**Computed density and volume per atom for crystals of space group P4/mmm that contain aluminium**

We calculated the density and volume per atom of 9 crystals of space group P4/mmm that contain aluminium using MACE-MPA-0 as implemented in MACE 0.3.16, and the results are collected in the following table. Unlike the other columns, the mean atomic mass was obtained from the formula rather than from the calculations.

| crystal | density (g/cm³) | mean atomic mass (u) | volume per atom (Å³) |
|---|---|---|---|
| MgAl | 2.2 | 25.64 | 19.372 |
| TiAl3 | 3.3 | 32.20 | 16.280 |
| TiNbAl6 | 4.0 | 37.83 | 15.679 |
| Ti6ZnAlC2 | 4.7 | 40.36 | 14.140 |
| Ti6AlGaC2 | 4.8 | 40.79 | 14.217 |
| AlAgSn2O6 | 6.1 | 46.83 | 12.801 |
| NbAl5Co4 | 6.1 | 46.35 | 12.556 |
| La3Al2CoO9 | 6.6 | 44.91 | 11.259 |
| LuAlN2 | 8.4 | 57.49 | 11.322 |

Across the table, the volume per atom generally runs opposite to the density: where the density is higher, the volume per atom is usually smaller. For Ti6AlGaC2 and Ti6ZnAlC2 the tendency does not hold. With 4.8 g/cm³, the density of Ti6AlGaC2 is higher than the 4.7 g/cm³ of Ti6ZnAlC2, yet its volume per atom, 14.217 Å³, is larger than 14.140 Å³. We obtain the density by dividing the mean atomic mass by the volume per atom. In units of u and Å³, the result is multiplied by 1.6605 to express it in g/cm³. Among the crystals in the table, MgAl has the largest volume per atom (19.372 Å³), whereas La3Al2CoO9 has the smallest (11.259 Å³).